Calculated volume per atom and lattice parameter b of crystals of space group Fddd that contain oxygen

The 14 crystals of space group Fddd that contain oxygen below are listed with their volume per atom and lattice parameter b, computed by MACE-MPA-0 in MACE 0.3.16.

\begin{tabular}{lrr}
\hline
crystal & volume per atom (Å³) & b (Å) \\
\hline
YHO & 14.2 & 8.6163 \\
LiAuO & 13.2 & 8.2088 \\
AuHO & 11.5 & 8.2274 \\
Ag2SO4 & 14.6 & 11.6785 \\
Na2SO4 & 13.3 & 10.0252 \\
ScHO & 11.2 & 7.9154 \\
CaMn2O4 & 12.3 & 9.1437 \\
SrMn2O4 & 13.4 & 9.3788 \\
SnO2 & 23.5 & 11.4717 \\
SiO2 & 14.0 & 9.5111 \\
Na2SeO4 & 14.7 & 10.3881 \\
InHO & 12.5 & 7.7389 \\
GeO2 & 16.9 & 10.1949 \\
LaHO & 17.2 & 9.2551 \\
\hline
\end{tabular}

A larger lattice parameter b mostly goes with a larger volume per atom in these crystals. Counter to this, Ag2SO4 combines a larger lattice parameter b than LaHO (11.6785 Å against 9.2551 Å) with a smaller volume per atom (14.6 Å³ against 17.2 Å³). Crystals that contain hydrogen (5 in the table) average 8.3506 Å in lattice parameter b, against 10.0001 Å for the others. Values of lattice parameter b along a group: ScHO 7.9154 Å, YHO 8.6163 Å, LaHO 9.2551 Å. Each step down the group increases the lattice parameter b. No crystal in the table exceeds Ag2SO4 in lattice parameter b (11.6785 Å), and none falls below InHO (7.7389 Å).